**Calculated maximum shift of a host atom and defect formation energy for point defects in crystals that contain magnesium**

The maximum shift of a host atom and defect formation energy given below were computed for 12 point defects in crystals that contain magnesium at the PET-OMat-S level, with UPET used for all runs.

```
crystal,crystal structure,defect,max. shift of a host atom (Å),defect formation energy (eV)
Mg4SiSnO8,P2/m,"Mg vacancy (5-fold site), cell of 27 atoms",0.34,7.2
ScAlMgO4,R3m,"Sc interstitial, +0.5% biaxial strain in the (0001) plane, cell of 29 atoms",0.35,5.4
MgCdTe2,R3m,"Cd-on-Te antisite (next to 1 Cd and 3 Mg), −2% biaxial strain in the (0001) plane, cell of 28 atoms",0.33,3.4
MgCl2,P4_2/mnm,"Mg interstitial, −1% biaxial strain in the (001) plane, cell of 25 atoms",1.76,3.1
Mg3Sb2,C2/m,"Sb interstitial, −2% biaxial strain in the (10-10) plane, cell of 31 atoms",0.18,2.7
MgSe,wurtzite,"Mg interstitial, cell of 37 atoms",0.20,2.4
Mg2Zn2HgTe5,R3m,"Mg-on-Te antisite (site 1 of 5), cell of 30 atoms",1.90,2.2
Mg5Cd,C2/m,"Cd interstitial, cell of 37 atoms",2.40,1.8
Mg2Zn2SeS3,P3m1,"Mg interstitial, cell of 33 atoms",2.87,1.0
MgBe3O4,Cm,"Mg-on-Be antisite (site 3 of 3), cell of 32 atoms",0.22,0.7
Mg3ZnIn2,P-62m,"H interstitial, cell of 37 atoms",0.25,0.3
Mg2CuAgSb2,R3m,"Li interstitial, cell of 25 atoms",0.14,-0.1
```

No consistent tendency linking maximum shift of a host atom to defect formation energy can be made out from these data. All defects are taken as neutral, with energies given relative to the pure elements as the source and sink of atoms.